### Computed density and maximum atomic spin moment for crystals that contain tellurium

In this section I turn to 7 crystals that contain tellurium. Their density and maximum atomic spin moment, as listed below, come from calculations with PBEsol that I carried out in VASP. The mean atomic mass in the table is not a result of the calculations. It follows directly from the chemical formula.

| crystal | density (g/cm³) | max. spin moment of an atom (μB) | mean atomic mass (u) |
|---|---|---|---|
| TbTe2 (P4/nmm) | 8.13 | 5.653 | 138.0 |
| SmSbTe (P4/nmm) | 7.81 | 5.313 | 133.2 |
| Ba2FeTeO6 (Fm-3m) | 6.75 | 3.676 | 55.4 |
| Co3TeO6 (R-3) | 6.16 | 2.545 | 40.0 |
| VAgTe2 (R-3m) | 7.50 | 2.022 | 103.5 |
| FeCoTe2 (Imm2) | 8.98 | 1.630 | 92.5 |
| ZrCuTeO6 (P4_2nm) | 5.96 | 0.627 | 42.0 |

Of the crystals in the table, FeCoTe2 has the highest density, 8.98 g/cm³, and ZrCuTeO6 the lowest, 5.96 g/cm³. Looking down the table, I see that the crystals with a higher mean atomic mass mostly show a higher density too. A counterexample: SmSbTe (mean atomic mass 133.2 u, density 7.81 g/cm³) and FeCoTe2 (mean atomic mass 92.5 u, density 8.98 g/cm³). The mean atomic mass of SmSbTe is higher, yet its density is lower. Despite its heavier atoms, SmSbTe is less dense than FeCoTe2. The reason is the volume per atom, 28.318 Å³ for SmSbTe and 17.101 Å³ for FeCoTe2. The mean density is 6.29 g/cm³ for the 3 crystals that contain oxygen and 8.11 g/cm³ for all the others.